Using the unnamed code with rVV10, I calculated the bulk modulus, maximum zone-centre phonon frequency without LO shift and shear modulus of 8 crystals of space group P-1, as listed below.

| crystal | bulk modulus (GPa) | max. phonon at Γ, no LO shift (cm⁻¹) | shear modulus (GPa) |
|---|---|---|---|
| PbH22C16Br6N2F2 | 13 | 3177.9 | 4 |
| H16Se2C11 | 13 | 3029.6 | 4 |
| HgH4C3I2N | 12 | 3066.1 | 5 |
| H7C14BrN2 | 15 | 3122.0 | 6 |
| PH13C16O2 | 15 | 3153.7 | 6 |
| C4S3Br4 | 15 | 1359.7 | 6 |
| Te2H3C4NO | 14 | 3054.6 | 7 |
| H2SeC6S2I2 | 18 | 3132.8 | 9 |

H2SeC6S2I2 had the highest bulk modulus in the table (18 GPa), and HgH4C3I2N had the lowest bulk modulus (12 GPa). Crystals with a higher shear modulus mostly had a higher bulk modulus as well. Te2H3C4NO and H7C14BrN2 did not fit this. The shear modulus of Te2H3C4NO was higher (7 GPa against 6 GPa), but its bulk modulus was lower, 14 GPa against 15 GPa.